## Computed mean nearest-neighbour distance, formation energy and density of selected crystals of space group R32 that contain oxygen

The table lists the mean nearest-neighbour distance, formation energy and density of 12 crystals of space group R32 that contain oxygen, calculated with PBEsol in VASP. The mean atomic mass is not a calculated result. It follows from the formula.

```
crystal    mean atomic mass (u)  mean nearest-neighbour distance (Å)  formation energy (eV/atom)  density (g/cm³)
ScAlO3                    23.99                               1.9558                      -3.315             3.96
MgTiO3                    24.03                               1.9683                      -3.023             3.93
ScInB2O6                  27.74                               1.5343                      -2.623             4.50
Sc3BiO6                   43.98                               2.0976                      -3.013             5.84
LaYGa2O6                  46.33                               2.0347                      -2.789             6.78
LaLuAl2O6                 46.38                               1.9713                      -3.428             7.46
LaLuGa2O6                 54.93                               2.0287                      -2.743             8.10
Lu2YAlO6                  56.18                               1.9711                      -3.348             7.20
AlBiO3                    56.79                               2.0168                      -1.981             7.76
CdPbO3                    73.52                               2.1974                      -1.013             8.71
SnPbO3                    74.78                               2.1601                      -1.403             8.36
Hg2GePbO6                 77.70                               2.0433                      -0.861            10.38
```

In most cases, the density is higher where the mean atomic mass is higher. MgTiO3 has a higher mean atomic mass than ScAlO3 (24.03 u against 23.99 u). Its density is nevertheless lower: 3.93 g/cm³ against 3.96 g/cm³. For Hg2GePbO6 the density is 10.38 g/cm³, the highest density listed. For MgTiO3 it is 3.93 g/cm³, the lowest density listed.